For this exercise we take 14 crystals of four elements and tabulate their band gaps, values that were calculated with LDA using Quantum ESPRESSO 7.5. We start from structures that had already been relaxed with PBE. The mean atomic mass is fixed by the formula, so it is not among the calculated results.

```
crystal             band gap (eV)  mean atomic mass (u)
Al4GaBN6 (P3m1)               3.5                    23
ScInGe2O7 (C2)                2.6                    38
HfSi2SnO8 (I-4m2)             2.5                    40
K2TaNbO6 (R3m)                2.2                    45
In2SiGeO7 (Cm)                2.1                    40
Si2GeSnO8 (Pmmm)              1.7                    31
Ba2ZrTiO6 (P4mm)              1.7                    51
YAlBN3 (P3m1)                 1.6                    28
Zn5TeSe2S2 (I-4m2)            0.8                    68
MgPt6PbO8 (Pm-3)              0.0                    96
CdHgSeS (R3m)                 0.0                   106
NbFePb2O6 (P4/mmm)            0.0                    66
InBSbAs (R3m)                 0.0                    81
CoPdSiGe (P4mm)               0.0                    67
```

Broadly speaking, the crystals with a higher mean atomic mass are those with a smaller band gap, though the link is a tendency rather than a rule. One exception is K2TaNbO6 compared with YAlBN3. Its mean atomic mass of 45 u exceeds the 28 u of YAlBN3, while its band gap of 2.2 eV is larger than the 1.6 eV of YAlBN3.

It is usual for band gaps calculated with LDA to fall below the measured values.